Below you will find 9 films that contain nickel. Their density of states near the Fermi level and work function were calculated with r2SCAN+rVV10, and the unnamed code was the program used. The structures used here were relaxed beforehand with a different method, PBE.

| crystal | crystal structure | film | DOS within 0.2 eV of the Fermi level (states/eV per atom) | work function (eV) |
|---|---|---|---|---|
| Al4NiCu2(11-20) | R3m | 6.9 Å | 0.49 | 4.3 |
| Ni2SiGe(010) | Pmc2_1 | 5.7 Å | 0.62 | 4.5 |
| ZrNiRuSi2(100) | I-4m2 | 5.8 Å | 0.73 | 4.6 |
| NiRu5(100) | Pmn2_1 | 8.1 Å | 1.44 | 4.6 |
| TiZn2Ni2Au(110) | P4mm | 6.3 Å | 0.56 | 4.7 |
| HfNi4As2(001) | P4_2/mnm | 7.5 Å | 0.79 | 4.7 |
| MnCo2Ni(110) | Pmm2 | 4.1 Å | 0.74 | 4.7 |
| Al2Ni3Cu3(11-20) | R-3m | 4.1 Å | 0.72 | 4.8 |
| NiPtSi(11-20) | P3m1 | 3.9 Å | 0.56 | 5.1 |

A first guess might be that work function and density of states near the Fermi level go together, but in this table they show no clear relation. The highest density of states near the Fermi level belongs to NiRu5(100), at 1.44 states/eV per atom. At the other end sits Al4NiCu2(11-20), whose density of states near the Fermi level of 0.49 states/eV per atom is the lowest in the table.